**Calculated values of lattice parameter a and Young's modulus across crystals of space group Pmn2_1**

Below we give the lattice parameter a and Young's modulus for 11 crystals of space group Pmn2_1, as calculated with PBEsol in Quantum ESPRESSO. We obtain the mean atomic mass from the chemical formula, not from the calculations.

\begin{tabular}{lrrr}
\hline
crystal & a (Å) & mean atomic mass (u) & Young's modulus (GPa) \\
\hline
AlInAs2 & 4.156 & 72.91 & 83.8 \\
ZnBeO2 & 2.897 & 26.60 & 200.8 \\
GaInS2 & 3.771 & 62.17 & 61.6 \\
FeSeS & 3.444 & 55.63 & 279.4 \\
Al2AsP & 3.941 & 39.96 & 105.1 \\
HgCdSe2 & 4.325 & 117.74 & 39.7 \\
B2PN & 2.864 & 16.65 & 472.1 \\
InHO2 & 3.284 & 36.96 & 172.4 \\
NiPdSi2 & 3.388 & 55.32 & 184.9 \\
AlHO2 & 2.844 & 15.00 & 355.9 \\
GaHO2 & 2.970 & 25.68 & 256.6 \\
\hline
\end{tabular}

The Young's modulus ranges from 39.7 GPa for HgCdSe2 to 472.1 GPa for B2PN. The Young's modulus and the lattice parameter a run in opposite directions: where the Young's modulus is higher, the lattice parameter a is usually smaller. Compared with ZnBeO2, FeSeS has a higher Young's modulus (279.4 GPa against 200.8 GPa), yet a larger lattice parameter a (3.444 Å against 2.897 Å), contrary to the trend. Along the series AlHO2 355.9 GPa, GaHO2 256.6 GPa, InHO2 172.4 GPa, only one element changes, moving down a group, and the Young's modulus falls at each step.